Computed Young's modulus, longitudinal speed of sound and mean nearest-neighbour distance for crystals of space group P-62m that contain arsenic

The Young's modulus, longitudinal speed of sound and mean nearest-neighbour distance of 6 crystals of space group P-62m that contain arsenic were computed with MACE-MPA-0. MACE 0.3.16 was used for all runs, and the table shows the results.

\begin{tabular}{lrrr}
\hline
crystal & Young's modulus (GPa) & longitudinal speed of sound (km/s) & mean nearest-neighbour distance (Å) \\
\hline
Nb6As5P & 261.4 & 6.27 & 2.584 \\
Ta6As5P & 301.1 & 5.57 & 2.582 \\
Ni6BAs2 & 148.9 & 5.45 & 2.234 \\
Ni2As & 51.4 & 4.60 & 2.365 \\
Hf3As2S3 & 87.4 & 4.04 & 2.582 \\
Al6Sb5As & 48.4 & 3.90 & 2.746 \\
\hline
\end{tabular}

The data give no clear trend between the mean nearest-neighbour distance and the Young's modulus. Of all crystals in the table, Al6Sb5As has the largest mean nearest-neighbour distance and Ni6BAs2 the smallest. Nb6As5P and Hf3As2S3 are close in mean nearest-neighbour distance, at 2.584 Å and 2.582 Å. In Young's modulus they are far apart, at 261.4 GPa and 87.4 GPa.